The substitution energy and maximum gap near the Fermi level shown below were not measured but calculated, with PBEsol in VASP, for 11 zirconium-doped crystals that contain oxygen.

| crystal | crystal structure | defect | substitution energy (eV) | max. gap near the Fermi level (eV) |
|---|---|---|---|---|
| AlGaO3 | R32 | Zr-doped, cell of 40 atoms | 2.02 | 3.703 |
| V2AlAuO7 | C2 | Zr-doped, cell of 33 atoms | -1.30 | 0.917 |
| HfTiO4 | C2/m | Zr-doped, cell of 36 atoms | 0.47 | 2.709 |
| K2TaNbO6 | P4/mmm | Zr-doped, cell of 40 atoms | 0.96 | 1.501 |
| LiNbO2 | P6_3/mmc | Zr-doped, cell of 32 atoms | -0.38 | 1.440 |
| TiSiO4 | C2 | Zr-doped, cell of 36 atoms | -0.41 | 3.792 |
| NaNO2 | Imm2 | Zr-doped, cell of 32 atoms | -1.30 | 1.473 |
| YAlO3 | Imma | Zr-doped, cell of 40 atoms | 2.97 | 3.894 |
| BaTi2PbO6 | I4mm | Zr-doped, cell of 30 atoms | -0.70 | 1.904 |
| SrTiO3 | cubic perovskite | Zr-doped, cell of 35 atoms | -0.22 | 1.978 |
| Sc3Zn2InO8 | Cm | Zr-doped, cell of 28 atoms | 1.37 | 2.223 |

As a rule of thumb for this table, a larger maximum gap near the Fermi level mostly comes with a higher substitution energy, even if not every pair of crystals follows it. An exception can be found in Zr-doped TiSiO4 and Zr-doped K2TaNbO6. With 3.792 eV, Zr-doped TiSiO4 has a larger maximum gap near the Fermi level than Zr-doped K2TaNbO6 with 1.501 eV, yet its substitution energy (-0.41 eV) is lower than the substitution energy of Zr-doped K2TaNbO6 (0.96 eV). Looking only at the maximum gap near the Fermi level, we could hardly tell Zr-doped K2TaNbO6 (1.501 eV) from Zr-doped NaNO2 (1.473 eV). Their substitution energy, on the other hand, is clearly different, with 0.96 eV and -1.30 eV. In this example the defects carry no charge, and their energies are for atoms exchanged with the pure elements.